# The c-axis product of resistivity and mean free path, shear modulus and longitudinal speed of sound of crystals that contain sulfur from calculation

For each of 7 crystals that contain sulfur, we calculated the c-axis product of resistivity and mean free path, shear modulus and longitudinal speed of sound with PBEsol, using VASP 6.6.1, and the results are collected in the table below.

| crystal | structure | c-axis product of resistivity and mean free path (×10⁻¹⁶ Ω m²) | shear modulus (GPa) | longitudinal speed of sound (km/s) |
|---|---|---|---|---|
| ScS | NiAs type | 9.85 | 68 | 7.356 |
| Sc2AsS | R-3m | 13.29 | 64 | 6.454 |
| NaTiS2 | R-3m | 162.27 | 42 | 6.219 |
| KTiS2 | P-3m1 | 96.26 | 38 | 5.974 |
| MnS | rock salt | 7.96 | 46 | 5.113 |
| TlCu2S2 | I4/mmm | 45.38 | 21 | 3.324 |
| Sc2GeS | R-3m | 40.75 | 42 | 5.818 |

As a rule, though not without exceptions, the crystals whose shear modulus is higher have a smaller c-axis product of resistivity and mean free path. Not every pair follows this pattern. Compare NaTiS2 and TlCu2S2: NaTiS2 has the higher shear modulus, 42 GPa to 21 GPa, and still its c-axis product of resistivity and mean free path, 162.27 ×10⁻¹⁶ Ω m², is larger than the 45.38 ×10⁻¹⁶ Ω m² of TlCu2S2.